Computed band gap, elastic constant C33 and elastic constant C12 for a set of crystals of space group P3m1 that contain sulfur

Listed below are the band gap, elastic constant C33 and elastic constant C12 of 18 crystals of space group P3m1 that contain sulfur, as calculated using PBE and the unnamed code.

| crystal | band gap (eV) | C33 (GPa) | C12 (GPa) |
|---|---|---|---|
| ZnSnSeS | 1.2 | 10.5 | 27.52 |
| Mg6TeSe4S | 1.5 | 66.9 | 35.43 |
| Mg3Cd3Se5S | 1.1 | 73.7 | 38.06 |
| Hg3TeS2 | 0.0 | 73.9 | 31.93 |
| Cd2SeS | 0.7 | 79.8 | 40.12 |
| Cd3HgSeS3 | 0.3 | 83.0 | 42.20 |
| Mg2Cd4TeS5 | 0.4 | 83.9 | 37.24 |
| Mg3HgSeS3 | 1.2 | 85.5 | 42.80 |
| Mg3ZnHg2S6 | 1.0 | 92.6 | 43.85 |
| Zn3Cd3Se5S | 0.7 | 96.7 | 38.62 |
| Zn2Hg2SeS3 | 0.0 | 108.6 | 40.40 |
| Zn2Cd2SeS3 | 0.6 | 109.6 | 41.50 |
| Zn3TeS2 | 0.2 | 112.4 | 36.17 |
| Zn2CdHgS4 | 0.7 | 113.8 | 43.71 |
| MgZn2S3 | 2.2 | 117.9 | 44.70 |
| Zn3HgSeS3 | 0.7 | 118.0 | 44.15 |
| ZnCuS2 | 0.0 | 129.6 | 62.09 |
| CaTiSO2 | 1.3 | 180.3 | 102.96 |

Despite a similar elastic constant C12, 42.20 GPa for Cd3HgSeS3 and 42.80 GPa for Mg3HgSeS3, the two crystals differ considerably in band gap: 0.3 eV and 1.2 eV. We find no systematic dependence of the band gap on the elastic constant C12 among these crystals. The mean band gap is 1.2 eV for the 6 crystals that contain magnesium and 0.5 eV for the rest of the set.